Crystals of space group C2/m that contain oxygen: band gap and density

The following table presents calculated values of the band gap and density for 14 crystals of space group C2/m that contain oxygen. The calculations were performed in VASP with PBEsol.

```
crystal,band gap (eV),density (g/cm³)
Ca2Ti3O8,2.78,3.69
Li4CdGeO4,0.00,4.29
Ga4SiO8,2.59,5.27
Li3NbCu4O8,0.00,5.39
Na3In2CoO6,1.21,5.48
Zn2Al2GaInO8,2.46,5.61
Nb3VO8,0.00,5.62
ScTaO4,3.54,5.89
La2YAg3O6,2.88,6.06
NaLi2Rh3O6,1.26,6.21
La2MnAlO6,0.00,6.69
Ni2CuO3,0.00,7.12
Hf2Ti3O10,1.44,7.47
PbGeO3,1.16,7.90
```

Within this table, the density and the band gap show no clear relation to each other. Of the crystals in the table, PbGeO3 has the highest density (7.90 g/cm³) and Ca2Ti3O8 the lowest (3.69 g/cm³).